**Crystals that contain nitrogen: shear modulus, mean nearest-neighbour distance, elastic constant C12 and transverse speed of sound**

This table brings together 13 crystals that contain nitrogen and their shear modulus, mean nearest-neighbour distance, elastic constant C12 and transverse speed of sound. The numbers come from SevenNet-l3i5 calculations run in SevenNet.

| crystal | structure | shear modulus (GPa) | mean nearest-neighbour distance (Å) | C12 (GPa) | transverse speed of sound (km/s) |
|---|---|---|---|---|---|
| Sc3GaN4 | P-43m | 48.2 | 2.06 | 128.58 | 3.53 |
| Ta2NbCN2 | P3m1 | 159.4 | 2.24 | 223.26 | 3.61 |
| AlGa2N3 | I-4m2 | 96.7 | 1.94 | 50.05 | 4.36 |
| Nb4VN5 | I4/m | 79.2 | 2.12 | 258.54 | 3.20 |
| Zr2HfTiN4 | I-4m2 | 128.3 | 2.22 | 140.44 | 3.92 |
| Zr2HfNbN4 | I-4m2 | 108.5 | 2.26 | 161.65 | 3.48 |
| TiRuCN | P4/mmm | 65.7 | 2.13 | 285.02 | 3.02 |
| HfWCN | P4/mmm | 88.7 | 2.16 | 259.80 | 2.51 |
| TiN | WC type | 153.3 | 2.16 | 163.10 | 5.44 |
| HfCrN2 | P-6 | 45.8 | 2.01 | 201.92 | 2.17 |
| GeSn2N4 | I-42d | 63.8 | 1.95 | 130.54 | 3.09 |
| Na3Ga2Tl3N6 | P-6 | 24.0 | 2.07 | 51.45 | 1.90 |
| YScGaN3 | P3m1 | 74.6 | 2.26 | 145.44 | 3.64 |

No crystal here goes above the transverse speed of sound of TiN, which is 5.44 km/s, or below that of Na3Ga2Tl3N6, which is 1.90 km/s. If you sort the crystals by transverse speed of sound, the shear modulus generally climbs along with it, if not at every single step. Not every crystal fits, though. Sc3GaN4 has a higher transverse speed of sound than HfWCN (3.53 km/s against 2.51 km/s), yet a lower shear modulus (48.2 GPa against 88.7 GPa). The transverse speed of sound of Ta2NbCN2, 3.61 km/s, is very close to that of YScGaN3, 3.64 km/s. Their shear modulus is not: 159.4 GPa for Ta2NbCN2 and 74.6 GPa for YScGaN3. The mean transverse speed of sound is 4.13 km/s among the 3 crystals that contain titanium, compared with 3.15 km/s among the rest.